# Calculated net spin moment per atom and surface energy of films with (100) faces

The following table contains calculated values of net spin moment per atom and surface energy for 9 films with (100) faces. The calculations were carried out in CP2K 2026.2 with PBE.

```
crystal       crystal structure   film  net moment per atom (μB)  surface energy (J/m²)
CoRuSi2(100)               P2_1  9.2 Å                      0.00                  2.421
TiVO4(100)                 Cmmm  6.5 Å                      0.17                  0.141
FeCoB2(100)              Pmn2_1  7.5 Å                      0.33                  3.051
VO2(100)                 rutile  4.6 Å                      0.33                  0.602
AlCo(100)                  Pmmn  5.4 Å                      0.49                  1.987
NbCr3C4(100)               C2/m  9.6 Å                      0.60                  2.520
MnGaNi2(100)             I4/mmm  3.8 Å                      1.16                  1.703
MnCdTe2(100)             Pmn2_1  9.2 Å                      1.25                  0.220
MnP(100)                   Pnma  5.2 Å                      1.32                  2.245
```

If the surface energy and the net spin moment per atom of the crystals are compared, no clear pattern is found. The largest net spin moment per atom in the table is found for MnP(100) (1.32 μB), and the smallest net spin moment per atom for CoRuSi2(100) (0.00 μB). For the 3 crystals that contain manganese, the net spin moment per atom averages 1.24 μB. The remaining crystals average 0.32 μB.